Listed are 7 single layers with their minimum direct gap and ionisation energy, as calculated by PBEsol+D3(BJ) in Quantum ESPRESSO 7.5. Relaxation of the structures had been carried out beforehand with PBE+D3(BJ).

```
crystal   minimum direct gap (eV)  ionisation energy (eV)
Sb2Te3                      0.949                     4.9
Sb2TeSeS                    0.871                     5.1
Sb2Se3                      0.798                     5.2
SnO                         3.140                     5.5
GaS                         2.446                     6.3
InS                         1.932                     6.4
CdCl2                       3.832                     8.0
```

A larger minimum direct gap mostly goes with a higher ionisation energy. An exception is seen for Sb2Te3 and Sb2Se3: Sb2Te3 has the larger minimum direct gap of the two (0.949 eV against 0.798 eV), yet its ionisation energy is lower (4.9 eV against 5.2 eV). Averaged over the 3 crystals that contain antimony, the minimum direct gap is 0.873 eV. For the remaining crystals the average is 2.837 eV.